Crystals of space group R3m that contain bismuth and their lattice parameter a, minimum optical phonon frequency and shear modulus

Below you'll find 15 crystals of space group R3m that contain bismuth with their lattice parameter a, minimum optical phonon frequency and shear modulus. These are calculated values. The method was PET-MAD-S 1.6, run in UPET 0.3.1.

```
crystal       a (Å)  min. optical phonon at Γ (cm⁻¹)  shear modulus (GPa)
CdSnBiSb     4.7158                             29.4                13.01
SrZrPt2Bi2   4.6796                             46.0                31.16
ZnSnBi2      4.6068                             29.8                17.01
GaInBiSb     4.5559                             37.2                21.49
In5BiSb3P    4.5559                             25.5                21.20
Zr2Rh2BiSb   4.4852                             80.7                53.28
TlBiTeSe     4.4013                             39.8                15.83
GaInBiAs     4.3982                             41.8                25.89
NaBiTeSe     4.3516                             63.7                18.56
SrHfBiSb     4.3217                             89.7                31.95
AlInBiP      4.2479                             54.2                22.58
BaHfBiAs     4.2280                             80.0                38.02
GeBi2Te2Se2  4.1543                             31.8                11.77
NaBiSeS      4.1325                             72.8                24.45
InBBiAs      4.0822                             55.2                36.32
```

SrHfBiSb has the highest minimum optical phonon frequency in the table, at 89.7 cm⁻¹. In5BiSb3P has the lowest, at 25.5 cm⁻¹. Crystals with a higher minimum optical phonon frequency mostly have a higher shear modulus as well. It is a tendency, not a strict rule. Compare NaBiTeSe with GaInBiAs. NaBiTeSe has the higher minimum optical phonon frequency of the two, 63.7 cm⁻¹ against 41.8 cm⁻¹. Its shear modulus is still lower, 18.56 GPa against 25.89 GPa.